The following table gives calculated values of the ionisation energy and minimum direct gap for 8 films with (001) faces. All calculations were carried out with vdW-DF-cx in VASP 6.6.1. Before these calculations, the structures had been relaxed with a different method, PBE.

| crystal | crystal structure | film | ionisation energy (eV) | minimum direct gap (eV) |
|---|---|---|---|---|
| SiO2(001) | P4_12_12 | 10.6 Å | 8.2 | 3.632 |
| AlPO4(001) | P2_1 | 13.5 Å | 7.9 | 4.485 |
| YNbO4(001) | P2/c | 10.6 Å | 7.3 | 3.497 |
| HfO2(001) | rutile | 19.4 Å | 5.8 | 3.415 |
| PtSiS(001) | P2_13 | 5.8 Å | 5.7 | 1.142 |
| Cs2CdF4(001) | I4/mmm | 14.9 Å | 5.6 | 4.383 |
| CsGaS2(001) | C2/c | 5.5 Å | 5.0 | 2.649 |
| Si3Ge(001) | C2/m | 20.0 Å, H-capped | 4.7 | 0.951 |

Of all the crystals listed, SiO2(001) had the highest ionisation energy and Si3Ge(001) the lowest. Crystals with a larger minimum direct gap tended to have a higher ionisation energy as well. An exception was found in Cs2CdF4(001) and YNbO4(001). Although the minimum direct gap was larger for Cs2CdF4(001) (4.383 eV) than for YNbO4(001) (3.497 eV), the ionisation energy of Cs2CdF4(001) was lower: 5.6 eV against 7.3 eV. Averaged over the 4 crystals that contain oxygen, the ionisation energy came to 7.3 eV, against 5.2 eV for the remaining crystals.